## Calculated ionisation energy, minimum direct gap and surface energy of films that contain sodium

Listed here are ionisation energy, minimum direct gap and surface energy for 14 films that contain sodium. They were obtained from calculations with VASP at the r2SCAN level.

\begin{tabular}{lrrrrr}
\hline
crystal & crystal structure & film & ionisation energy (eV) & minimum direct gap (eV) & surface energy (J/m²) \\
\hline
Na4SeS(101) & P4/mmm & 11.5 Å & 4.2 & 2.82 & 0.283 \\
Na3In2CoO6(010) & C2/m & 14.1 Å & 4.1 & 1.29 & 1.514 \\
NaHO(010) & P2\_1/m & 15.2 Å & 4.1 & 3.17 & 0.513 \\
Na2SeO4(010) & Fddd & 7.8 Å & 7.3 & 4.17 & 0.461 \\
NaSb(001) & P2\_1/c & 11.0 Å & 3.6 & 1.19 & 0.229 \\
NaZnSb(100) & P4/nmm & 8.8 Å & 3.5 & 0.48 & 0.412 \\
NaSnP(11-20) & P6\_3mc & 9.8 Å & 3.9 & 0.44 & 0.712 \\
NaS(11-20) & P6\_3/mmc & 11.2 Å & 4.3 & 1.62 & 0.471 \\
BaNa2S2(11-20) & P-3m1 & 6.8 Å & 4.4 & 2.62 & 0.601 \\
Na3SbS4(001) & I-43m & 17.8 Å & 6.5 & 2.50 & 0.276 \\
Na2Se(110) & antifluorite & 9.7 Å & 4.8 & 2.67 & 0.399 \\
Na2HfZnO4(010) & C2/m & 6.3 Å & 5.1 & 3.06 & 1.468 \\
NaTaN2(11-20) & R-3m & 6.2 Å & 4.0 & 1.87 & 1.513 \\
RbNaF2(110) & P4/mmm & 5.3 Å & 5.7 & 5.19 & 0.103 \\
\hline
\end{tabular}

At the upper end of the minimum direct gap range is RbNaF2(110) with 5.19 eV. At the lower end is NaSnP(11-20) with 0.44 eV. There is a tendency for the ionisation energy to be higher in crystals whose minimum direct gap is larger, with some exceptions.

The tendency does not hold for NaHO(010) compared with Na3SbS4(001). With a larger minimum direct gap (3.17 eV, against 2.50 eV for Na3SbS4(001)), NaHO(010) has a lower ionisation energy, 4.1 eV against 6.5 eV. The 3 crystals that contain antimony have a mean minimum direct gap of 1.39 eV. For the others the mean is 2.63 eV.